The table lists the defect formation energy and density of states near the Fermi level of 9 calcium vacancies, calculated with r2SCAN in VASP.

| crystal | crystal structure | defect | defect formation energy (eV) | DOS within 0.4 eV of the Fermi level (states/eV per atom) |
|---|---|---|---|---|
| CaNi3O4 | Pm-3n | Ca vacancy, cell of 31 atoms | 6.625 | 0.282 |
| SrCaCu2P2 | P-3m1 | Ca vacancy, cell of 23 atoms | 3.761 | 0.208 |
| CaCuP | P6_3/mmc | Ca vacancy, cell of 23 atoms | 3.663 | 0.202 |
| CaRh2B2 | Fddd | Ca vacancy, cell of 29 atoms | 3.515 | 0.205 |
| CaCuSb | P6_3/mmc | Ca vacancy, cell of 23 atoms | 3.423 | 0.329 |
| CaCo2P2 | I4/mmm | Ca vacancy, cell of 24 atoms | 3.285 | 0.474 |
| Ca2Ge2Sn | P4/mbm | Ca vacancy, cell of 29 atoms | 3.087 | 0.429 |
| Ca2In8Ag | P4/mmm | Ca vacancy, cell of 32 atoms | 1.778 | 0.407 |
| CaN2 | I4/mmm | Ca vacancy, cell of 23 atoms | 0.986 | 0.443 |

- Where the density of states near the Fermi level is higher, the defect formation energy is mostly lower.
- Against this, the Ca vacancy in CaNi3O4 has a higher density of states near the Fermi level than the Ca vacancy in CaCuP (0.282 states/eV per atom against 0.202 states/eV per atom) but a higher defect formation energy (6.625 eV against 3.663 eV).
- The defect formation energy ranges from 0.986 eV for the Ca vacancy in CaN2 to 6.625 eV for the Ca vacancy in CaNi3O4.

Each defect is neutral, and its energy is for exchange of atoms with the pure elements.